### Defect formation energy and gap between filled and empty levels for a set of point defects in crystals that contain gallium

The defect formation energy and gap between filled and empty levels in the following table were computed in Quantum ESPRESSO 7.5 with PBEsol, for 8 point defects in crystals that contain gallium.

| crystal | crystal structure | defect | defect formation energy (eV) | gap between filled and empty levels (eV) |
|---|---|---|---|---|
| AlGaIn2P4 | I-4 | In-on-Al antisite, cell of 32 atoms | 0.87 | 1.32 |
| Al2Ga3As3P2 | R3m | As vacancy (next to 4 Ga), cell of 29 atoms | 3.15 | 0.00 |
| GaIn2P3 | Imm2 | P vacancy (next to 2 Ga and 2 In), cell of 29 atoms | 2.92 | 0.00 |
| GaAlN2 | P3m1 | Al-on-Ga antisite, cell of 36 atoms | -1.80 | 2.95 |
| InGaZnO4 | R3m | In-on-Ga antisite, cell of 28 atoms | 1.27 | 1.11 |
| AlGa5As4P2 | Pm | P-on-As antisite (site 3 of 4), cell of 24 atoms | -0.21 | 0.97 |
| Ga3SbAsP | Imm2 | As vacancy, cell of 29 atoms | 3.06 | 0.00 |
| Ga7SbAs5P | R3m | Sb interstitial, cell of 43 atoms | 3.14 | 0.00 |

The defect formation energy and the gap between filled and empty levels mostly move in opposite directions here: when the defect formation energy is higher, the gap between filled and empty levels tends to be smaller. The In-on-Al antisite in AlGaIn2P4 and the P-on-As antisite in AlGa5As4P2 go against this. The defect formation energy of the In-on-Al antisite in AlGaIn2P4 is higher (0.87 eV against -0.21 eV), but its gap between filled and empty levels is larger than that of the P-on-As antisite in AlGa5As4P2 (1.32 eV against 0.97 eV). For the 4 crystals that contain arsenic, the average gap between filled and empty levels is 0.24 eV. For all the others it is 1.35 eV. The defects are neutral, and their energies are for atoms exchanged with the pure elements.